Listed below are the distance to the site's neighbours, substitution energy and change in volume per atom of 9 point defects in crystals that contain silicon, each computed at the SevenNet-l3i5 level with SevenNet.

| crystal | crystal structure | defect | mean distance to neighbours (Å) | substitution energy (eV) | change in volume (%) |
|---|---|---|---|---|---|
| Cu2HgSiSe4 | I-4 | Al-doped, cell of 32 atoms | 2.4281 | -1.124 | 0.432 |
| SiGe3 | P3m1 | Al-doped, cell of 32 atoms | 2.5123 | 0.059 | 0.911 |
| SiGe | P3m1 | P-doped, cell of 24 atoms | 2.3752 | 0.078 | -0.655 |
| Si7Ge | R-3m | N-doped, +0.8% biaxial strain in the (0001) plane, cell of 32 atoms | 2.1968 | 0.437 | -2.390 |
| CePd2Si2 | I4/mmm | Ga-doped, −1.6% biaxial strain in the (001) plane, cell of 25 atoms | 2.5391 | 0.472 | 0.642 |
| ZrSi2Ge2SnN8 | Pm | B-doped, cell of 42 atoms | 1.6317 | 0.608 | -2.540 |
| Si5GeC6 | P3m1 | B-doped, cell of 48 atoms | 2.0058 | 1.006 | 0.653 |
| SiC | zinc blende | B-doped, cell of 54 atoms | 1.7994 | 1.457 | -1.152 |
| ZrHfSi2O8 | I-4m2 | Ga-doped, cell of 36 atoms | 1.8127 | 5.516 | 2.109 |

A tendency was seen for the distance to the site's neighbours to be smaller in crystals with a higher substitution energy. An exception was Ga-doped CePd2Si2, whose substitution energy of 0.472 eV exceeded the -1.124 eV of Al-doped Cu2HgSiSe4, while its distance to the site's neighbours of 2.5391 Å was larger than the 2.4281 Å of Al-doped Cu2HgSiSe4. Of the crystals in the table, Ga-doped CePd2Si2 had the largest distance to the site's neighbours (2.5391 Å) and B-doped ZrSi2Ge2SnN8 the smallest distance to the site's neighbours (1.6317 Å).

The defects carried no charge, and the pure elements served as the reference for exchanged atoms in their energies.